For 9 crystals that contain niobium, the formation energy, Fermi velocity and mean nearest-neighbour distance given here were calculated with revPBE, using the unnamed plane-wave code.

| crystal | structure | formation energy (eV/atom) | mean Fermi velocity (×10⁵ m/s) | mean nearest-neighbour distance (Å) |
|---|---|---|---|---|
| NbWMo | P3m1 | -0.0736 | 7.65 | 2.781 |
| NbAl2Ir | I-4m2 | -0.4756 | 3.20 | 2.754 |
| NbAlMo | P3m1 | -0.1709 | 3.95 | 2.750 |
| NbAl2Pt | I-4m2 | -0.5339 | 3.27 | 2.728 |
| NbAl2Co | I-4m2 | -0.2233 | 2.55 | 2.726 |
| NbRuMo | P3m1 | 0.0398 | 3.63 | 2.726 |
| NbAl2Ni | I-4m2 | -0.2747 | 2.84 | 2.703 |
| NbCrMo | P3m1 | 0.0624 | 6.05 | 2.694 |
| NbCrC2 | P4/mmm | -0.1768 | 3.30 | 2.171 |

Taken as a whole, the table shows a tendency for the Fermi velocity to be higher in crystals whose formation energy is higher. For NbAl2Co (formation energy -0.2233 eV/atom, Fermi velocity 2.55 ×10⁵ m/s) and NbAl2Pt (formation energy -0.5339 eV/atom, Fermi velocity 3.27 ×10⁵ m/s), the tendency fails: the higher formation energy belongs to NbAl2Co, yet its Fermi velocity is lower. NbWMo shows the highest Fermi velocity in the table (7.65 ×10⁵ m/s), while the lowest belongs to NbAl2Co (2.55 ×10⁵ m/s).